**Films that contain oxygen: calculated ionisation energy, electron affinity and band gap**

For 12 films that contain oxygen, the table reports ionisation energy, electron affinity and band gap as obtained from calculations with PBEsol. These calculations were carried out in GPAW 26.7.0. Before these calculations, all structures had been relaxed with HSE06.

\begin{tabular}{lrrrrr}
\hline
crystal & crystal structure & film & ionisation energy (eV) & electron affinity (eV) & band gap (eV) \\
\hline
TiO2(101) & I4\_1/amd & 3.5 Å & 7.797 & 4.788 & 3.01 \\
SrTa2O6(11-20) & P-31m & 10.6 Å & 7.621 & 3.560 & 4.06 \\
TaGaO4(010) & P2/c & 11.2 Å & 7.506 & 4.503 & 3.00 \\
GaHO2(010) & Pnma & 5.9 Å & 7.366 & 4.401 & 2.96 \\
ZrGe2O6(10-11) & P-31m & 12.4 Å & 7.127 & 4.104 & 3.02 \\
HfGeO4(101) & I4\_1/a & 4.4 Å & 7.025 & 3.649 & 3.38 \\
BeO(101) & P4\_2/mnm & 11.6 Å & 6.979 & 0.908 & 6.07 \\
ScVO4(101) & I4\_1/a & 13.2 Å & 6.561 & 4.001 & 2.56 \\
HfO2(110) & P2\_1/c & 10.8 Å & 6.032 & 2.143 & 3.89 \\
YTaO4(110) & C2/c & 14.2 Å & 5.378 & 1.630 & 3.75 \\
TeO2(100) & P4\_12\_12 & 9.7 Å & 5.301 & 2.496 & 2.80 \\
Li2O(311) & antifluorite & 5.5 Å & 3.504 & 1.077 & 2.43 \\
\hline
\end{tabular}

TiO2(101) shows the largest electron affinity in the table, with 4.788 eV. BeO(101) lies at the other end, with 0.908 eV. In most cases, a higher ionisation energy goes with a larger electron affinity. One exception concerns BeO(101) and TeO2(100). Of the two, BeO(101) has the higher ionisation energy, at 6.979 eV compared with 5.301 eV. Its electron affinity of 0.908 eV is nevertheless smaller than the 2.496 eV found for TeO2(100). The ionisation energy is almost identical for HfGeO4(101) (7.025 eV) and BeO(101) (6.979 eV). The electron affinity, by contrast, is 3.649 eV for HfGeO4(101) and 0.908 eV for BeO(101).